The values in the table below are the density of states near the Fermi level and Fermi velocity of 7 crystals of two elements, calculated with r2SCAN+rVV10 using VASP 6.6.1. I should add that the structures used here had already been relaxed with rev-vdW-DF2.

```
crystal,DOS within 0.2 eV of the Fermi level (states/eV per atom),mean Fermi velocity (×10⁵ m/s)
BN (WC type),0.207,9.10
Ca2N (R-3m),0.273,5.06
Sr2N (R-3m),0.300,4.97
WS2 (R-3m),0.332,4.77
Ba2N (R-3m),0.557,3.02
FeBr2 (P-3m1),0.813,1.57
FeI2 (P-3m1),0.887,1.41
```

The Fermi velocity ranges from 1.41 ×10⁵ m/s for FeI2 up to 9.10 ×10⁵ m/s for BN. If you rank the crystals by Fermi velocity and then by density of states near the Fermi level, the second ranking is the first one turned upside down. Take Ca2N 5.06 ×10⁵ m/s, Sr2N 4.97 ×10⁵ m/s, Ba2N 3.02 ×10⁵ m/s, where one element moves down its group and the rest stay the same. The Fermi velocity goes down at every step.